Listed below are 6 crystals that contain oxygen with their band gap, density and mean nearest-neighbour distance. All values were computed with AM05 using VASP 6.6.1.

| crystal | structure | band gap (eV) | density (g/cm³) | mean nearest-neighbour distance (Å) |
|---|---|---|---|---|
| Al2O3 | R-3c | 6.1 | 3.951 | 1.863 |
| Ge2CO6 | C222 | 3.1 | 3.475 | 1.552 |
| ScPb2SbO6 | Fm-3m | 2.7 | 8.512 | 2.162 |
| NaNb2CuO6 | R3 | 0.9 | 5.375 | 1.955 |
| MgCuO2 | P-6m2 | 0.0 | 4.585 | 2.018 |
| HfV3O8 | P-4m2 | 0.0 | 6.598 | 1.908 |

The table shows a broad positive relation between mean nearest-neighbour distance and density: a larger mean nearest-neighbour distance usually accompanies a higher density. The trend does not hold for MgCuO2 relative to HfV3O8: mean nearest-neighbour distance 2.018 Å against 1.908 Å, density 4.585 g/cm³ against 6.598 g/cm³. The crystal with the larger mean nearest-neighbour distance thus has the lower density. Extremes of density: maximum 8.512 g/cm³ (ScPb2SbO6), minimum 3.475 g/cm³ (Ge2CO6).